Crystals of space group Pmn2_1: density and density of states near the Fermi level

Let us work through a set of 14 crystals of space group Pmn2_1. Their density and density of states near the Fermi level were calculated with the unnamed plane-wave code at the r2SCAN level and are listed below. Note the difference in kind here: the mean atomic mass comes from the formula alone, not from the calculations.

| crystal | mean atomic mass (u) | density (g/cm³) | DOS within 0.2 eV of the Fermi level (states/eV per atom) |
|---|---|---|---|
| HfVB2 | 63 | 9.52 | 0.39 |
| GaNiPdAs | 77 | 8.63 | 0.30 |
| TiNiGe2 | 63 | 7.10 | 0.44 |
| CoSbS | 71 | 6.92 | 0.07 |
| HfPtSi2 | 107 | 11.59 | 0.26 |
| InNiPdSb | 100 | 9.15 | 0.33 |
| HfPtGe2 | 130 | 12.04 | 0.34 |
| NiAg2Sn | 98 | 9.86 | 0.43 |
| HfNbB2 | 73 | 10.02 | 0.32 |
| TaPtSi2 | 108 | 12.24 | 0.51 |
| CoAgSn2 | 101 | 8.56 | 0.51 |
| ZrPtSi2 | 86 | 9.06 | 0.26 |
| CoAgSi2 | 56 | 6.22 | 0.37 |
| CoAgGe2 | 78 | 7.92 | 0.46 |

Now follow one element down its group in the periodic table: CoAgSi2 0.37 states/eV per atom, CoAgGe2 0.46 states/eV per atom, CoAgSn2 0.51 states/eV per atom. The density of states near the Fermi level rises at each step. Comparing density of states near the Fermi level with mean atomic mass, we find no clear relation between the two in this table. The mean density of states near the Fermi level is 0.44 states/eV per atom for the 4 crystals that contain silver and 0.32 states/eV per atom for those that do not.